We calculated the density of states near the Fermi level and mean nearest-neighbour distance of 14 crystals that contain selenium with r2SCAN+D3(BJ)-ATM, using the unnamed code, and the results are given below.

```
crystal            DOS within 0.2 eV of the Fermi level (states/eV per atom)  mean nearest-neighbour distance (Å)
Sc5As4Se (I4/m)                                                        0.211                               2.6911
HfTaSeS3 (P3m1)                                                        0.364                               2.5244
Ga2SeS2 (P-3m1)                                                        0.142                               2.2858
Ti2SeS (P-6m2)                                                         0.580                               2.5011
Nb2SeS (P-6m2)                                                         0.693                               2.5388
Ta2Se5 (Cmmm)                                                          0.556                               2.4947
NbMoSe4 (Cm)                                                           0.518                               2.5474
NbSe2 (P6_3/mmc)                                                       0.891                               2.6004
V2SeS (P-6m2)                                                          0.869                               2.4040
VWSeS3 (P3m1)                                                          0.167                               2.4030
Ta2SeS (P-6m2)                                                         0.608                               2.5237
HfTaSe4 (P2/m)                                                         0.345                               2.6116
Nb2Se3 (P2_1/m)                                                        0.455                               2.5719
Nb2PdSe2S4 (C2/m)                                                      0.164                               2.4273
```

Across the table, the density of states near the Fermi level gave no clear indication of the mean nearest-neighbour distance. For V2SeS 0.869 states/eV per atom, Nb2SeS 0.693 states/eV per atom, Ta2SeS 0.608 states/eV per atom, the density of states near the Fermi level went down with each step down the group.